# A table of point defects in crystals that contain sulfur and their distance to the site's neighbours and change in volume per atom

The table below lists the distance to the site's neighbours and change in volume per atom of 9 point defects in crystals that contain sulfur. All values were calculated with MACE-MPA-0 in MACE.

| crystal | crystal structure | defect | mean distance to neighbours (Å) | change in volume (%) |
|---|---|---|---|---|
| Zn2CdS3 | P3m1 | Al-doped, cell of 24 atoms | 2.2803 | -3.158 |
| AlAgS2 | I-42d | Cu-doped, cell of 32 atoms | 2.4076 | -1.765 |
| RuS2 | Pa-3 | Se-doped, cell of 48 atoms | 2.4051 | 0.505 |
| Mg2SeS | R3m | Sb-doped, cell of 28 atoms | 2.8388 | 1.841 |
| OsS2 | Pa-3 | 12.5% Ta | 2.4478 | 1.946 |
| ZnS | zinc blende | 25% N | 1.9978 | -12.589 |
| CdS | wurtzite | 5.56% Br | 2.8942 | 1.410 |
| In2Ag2Se3S | C2 | Sb-doped, cell of 32 atoms | 2.7443 | 1.815 |
| Na2In3AgS6 | C2/m | As-doped, cell of 36 atoms | 2.8146 | 0.971 |

There is a tendency here: a larger distance to the site's neighbours usually goes along with a larger change in volume per atom. The trend is not followed by CdS with 5.56% Br and OsS2 with 12.5% Ta. The distance to the site's neighbours of CdS with 5.56% Br is larger (2.8942 Å, against 2.4478 Å for OsS2 with 12.5% Ta), while the change in volume per atom of CdS with 5.56% Br, at 1.410 %, is smaller than the 1.946 % of OsS2 with 12.5% Ta.